Calculated densities of states near the Fermi level of crystals that contain silicon

The following table holds calculated values of the densities of states near the Fermi level for 17 crystals that contain silicon. The calculations were done with PBE in FLEUR. The crystal structures had been relaxed with PBEsol before these calculations were made. No calculation was needed for the mean atomic mass, since it follows from the formula.

```
crystal                mean atomic mass (u)  DOS within 0.2 eV of the Fermi level (states/eV per atom)
PtIrSiGe (P2_1/m)                     122.0                                                      0.152
Ti2SiCN2 (P3m1)                        27.3                                                      0.204
Co2PtSi6 (P-3m1)                       53.5                                                      0.254
NiPt3Si3Ge (Pm)                       100.1                                                      0.283
PtIrSi (half-Heusler)                 138.5                                                      0.290
Si2Sn (P-3m1)                          58.3                                                      0.301
LaRhSi3 (I4mm)                         65.2                                                      0.354
TaSiC2 (P6_3mc)                        58.3                                                      0.357
Co2RuSi6 (P-3m1)                       43.0                                                      0.357
In2Ag2Si (Cm)                          94.7                                                      0.366
NbPtSiP (P4/nmm)                       86.8                                                      0.388
Co3PtSi4 (R3)                          60.5                                                      0.431
ZrTa3Si4 (Pmm2)                        93.3                                                      0.446
TiSi2 (Immm)                           34.7                                                      0.457
NiPd2PtSi2 (P-4m2)                     87.1                                                      0.502
CoIrSiGe (Pmn2_1)                      88.0                                                      0.516
V3Si (Pm-3n)                           45.2                                                      1.485
```

No clear tendency is found when the mean atomic mass is compared with the density of states near the Fermi level in this set. The density of states near the Fermi level ranges from 0.152 states/eV per atom for PtIrSiGe to 1.485 states/eV per atom for V3Si.